The following table gives calculated minimum direct gap and surface energy for 7 films with (010) faces. The calculations used PBE and were carried out in VASP.

\begin{tabular}{lrrrr}
\hline
crystal & crystal structure & film & minimum direct gap (eV) & surface energy (J/m²) \\
\hline
Sc4InN5(010) & Immm & 6.8 Å & 0.8 & 1.0 \\
Ga6As5P(010) & Cm & 6.1 Å & 0.8 & 0.6 \\
Nb2O5(010) & Pmmn & 13.0 Å & 2.3 & 0.6 \\
Al5GaSb6(010) & Cm & 19.8 Å & 1.0 & 0.6 \\
Ga3AlAs4(010) & Cm & 8.1 Å & 1.5 & 0.5 \\
ZnCd2Te2S(010) & Cm & 8.8 Å & 1.6 & 0.2 \\
LiAg3Br4(010) & C2/m & 4.1 Å & 2.7 & 0.1 \\
\hline
\end{tabular}

Sorting by minimum direct gap and by surface energy gives broadly opposite orders, since crystals with a larger minimum direct gap tend to have a lower surface energy. A counterexample: Nb2O5(010) (minimum direct gap 2.3 eV, surface energy 0.6 J/m²) and Ga3AlAs4(010) (minimum direct gap 1.5 eV, surface energy 0.5 J/m²). The minimum direct gap of Nb2O5(010) is larger, yet its surface energy is higher. The 3 crystals that contain gallium have a mean minimum direct gap of 1.1 eV. The others average 1.9 eV.